Table of mean nearest-neighbour distance and effective hole mass for crystals that contain zirconium

I calculated the mean nearest-neighbour distance and effective hole mass of 10 crystals that contain zirconium with r2SCAN in VASP, and the table below lists the results. I took the mean atomic mass from the formula, not from the calculations.

<table>
<tr><th>crystal</th><th>structure</th><th>mean nearest-neighbour distance (Å)</th><th>mean atomic mass (u)</th><th>hole mass (mₑ)</th></tr>
<tr><td>ZrTi3Pd4Sn4</td><td>P-43m</td><td>2.6837</td><td>94.61</td><td>0.8</td></tr>
<tr><td>ZrSnPb2O6</td><td>Cm</td><td>2.1079</td><td>72.03</td><td>0.7</td></tr>
<tr><td>ZrSn2Pb3O9</td><td>P4/mmm</td><td>2.2116</td><td>72.95</td><td>1.7</td></tr>
<tr><td>ZrHf2SiO8</td><td>Cmmm</td><td>1.9204</td><td>50.36</td><td>2.2</td></tr>
<tr><td>ZrTi2Ge3O9</td><td>P4/mmm</td><td>2.0846</td><td>36.59</td><td>1.6</td></tr>
<tr><td>ZrHfSi2O8</td><td>P2</td><td>1.8077</td><td>37.82</td><td>1.5</td></tr>
<tr><td>Zr2HfSiO8</td><td>Pmmm</td><td>1.9677</td><td>43.08</td><td>2.6</td></tr>
<tr><td>Zr4HfO10</td><td>R-3m</td><td>2.1932</td><td>46.89</td><td>0.7</td></tr>
<tr><td>BaZrGa2O6</td><td>P4/mmm</td><td>2.0597</td><td>46.40</td><td>1.2</td></tr>
<tr><td>ZrSiSn2O6</td><td>Amm2</td><td>1.8701</td><td>45.27</td><td>0.5</td></tr>
</table>

I get the smallest mean nearest-neighbour distance for ZrHfSi2O8 (1.8077 Å) and the largest mean nearest-neighbour distance for ZrTi3Pd4Sn4 (2.6837 Å). The mean nearest-neighbour distance and the mean atomic mass tend to rise together in this table, although a few rows break the pattern.

One exception is ZrTi2Ge3O9: its mean nearest-neighbour distance is larger than that of ZrHf2SiO8 (2.0846 Å against 1.9204 Å), yet its mean atomic mass is lower (36.59 u against 50.36 u). Similar mean nearest-neighbour distance, different mean atomic mass: ZrSn2Pb3O9 has 2.2116 Å and 72.95 u, Zr4HfO10 has 2.1932 Å and 46.89 u.